The following table contains calculated values: the effective electron mass and band gap of 8 crystals of three elements, obtained with vdW-DF-C09 in SIESTA 5.4.2. The column with the mean atomic mass requires no calculation, since it is determined by the formula alone.

```
crystal   structure  mean atomic mass (u)  electron mass (mₑ)  band gap (eV)
BaTiO3         Amm2                 46.64                0.65          1.995
TaCuO3         R-3c                 58.50                0.56          0.794
Sn4Se3S          Pm                 92.98                0.14          0.517
NaGaSe2        R-3m                 62.66                0.31          0.571
BaSbO3          R-3                 61.42                0.26          0.400
Mg3TeSe2      I-4m2                 59.74                0.19          2.123
Li2SnTe3       Imm2                 85.90                0.25          0.341
MgCd2Cl6      P-31m                 51.31                0.38          3.817
```

A tendency can be seen in the table: a larger band gap mostly comes with a lower mean atomic mass. An exception is Sn4Se3S. Its band gap of 0.517 eV exceeds the 0.400 eV of BaSbO3, but its mean atomic mass, 92.98 u, is higher than that of BaSbO3, 61.42 u. Of the crystals listed, MgCd2Cl6 has the largest band gap, 3.817 eV, and Li2SnTe3 the smallest, 0.341 eV.